We calculated the defect formation energy, maximum shift of a host atom and outward shift of the neighbours of 8 point defects in crystals that contain indium with LDA, using GPAW 26.7.0. The table collects the results.

| crystal | crystal structure | defect | defect formation energy (eV) | max. shift of a host atom (Å) | mean outward shift of neighbours (Å) |
|---|---|---|---|---|---|
| Ga5In3As8 | Amm2 | Ga vacancy (site 1 of 3), cell of 31 atoms | 3.038 | 0.41 | -0.31 |
| AlGa2InS6 | R3 | S vacancy (site 2 of 2), cell of 29 atoms | 2.458 | 1.02 | -0.05 |
| In2AsP | P-4m2 | As vacancy, cell of 31 atoms | 2.465 | 0.48 | -0.36 |
| GaInTe2 | R-3m | In vacancy, cell of 27 atoms | 0.481 | 0.19 | -0.07 |
| Hf2InC | P6_3/mmc | In vacancy, cell of 31 atoms | 3.043 | 0.03 | 0.00 |
| AlGa3In2Sb6 | P3m1 | Al-on-In antisite (site 1 of 2), cell of 36 atoms | -0.224 | 0.12 | -0.11 |
| GaIn3As4 | P-43m | Ga-on-As antisite, cell of 32 atoms | 1.836 | 0.06 | -0.03 |
| InAs | zinc blende | As vacancy, cell of 31 atoms | 2.676 | 0.33 | -0.33 |

The defect formation energy ranges from -0.224 eV for the Al-on-In antisite in AlGa3In2Sb6 up to 3.043 eV for the In vacancy in Hf2InC. Knowing the maximum shift of a host atom of a crystal in this table tells us little about its defect formation energy. Mean defect formation energy: 1.518 eV for the 5 crystals that contain gallium, 2.728 eV for all others. The energies are for neutral defects, and the reference for added or removed atoms is the pure elements.